For 10 crystals of three elements, volume per atom and formation energy were computed at the r2SCAN level using the unnamed code and are summarized in the table.

```json
[
  {"crystal": "RbGaTe2 (P6_3/mmc)", "volume per atom (Å³)": 32.746, "formation energy (eV/atom)": -0.582},
  {"crystal": "Si3Ge5Pb2 (I-4m2)", "volume per atom (Å³)": 24.985, "formation energy (eV/atom)": 0.178},
  {"crystal": "Zn3CdS4 (P-4m2)", "volume per atom (Å³)": 20.903, "formation energy (eV/atom)": -0.942},
  {"crystal": "ZnAg6Si (Pmm2)", "volume per atom (Å³)": 16.587, "formation energy (eV/atom)": 0.094},
  {"crystal": "InCu2Au (P4/mmm)", "volume per atom (Å³)": 15.324, "formation energy (eV/atom)": -0.060},
  {"crystal": "Ni3PdSi4 (Pmc2_1)", "volume per atom (Å³)": 12.646, "formation energy (eV/atom)": -0.461},
  {"crystal": "MgPd4O8 (R-3m)", "volume per atom (Å³)": 12.413, "formation energy (eV/atom)": -0.741},
  {"crystal": "TiMoN2 (R3m)", "volume per atom (Å³)": 12.012, "formation energy (eV/atom)": -0.904},
  {"crystal": "TiNb2N3 (Cmcm)", "volume per atom (Å³)": 10.285, "formation energy (eV/atom)": -1.472},
  {"crystal": "Mg2TaO3 (Immm)", "volume per atom (Å³)": 9.940, "formation energy (eV/atom)": -2.181}
]
```

In most cases the formation energy is higher where the volume per atom is larger. RbGaTe2 deviates from this trend: its volume per atom (32.746 Å³) exceeds that of ZnAg6Si (16.587 Å³), yet its formation energy (-0.582 eV/atom) is lower than that of ZnAg6Si (0.094 eV/atom). The largest volume per atom is found for RbGaTe2, the smallest volume per atom for Mg2TaO3.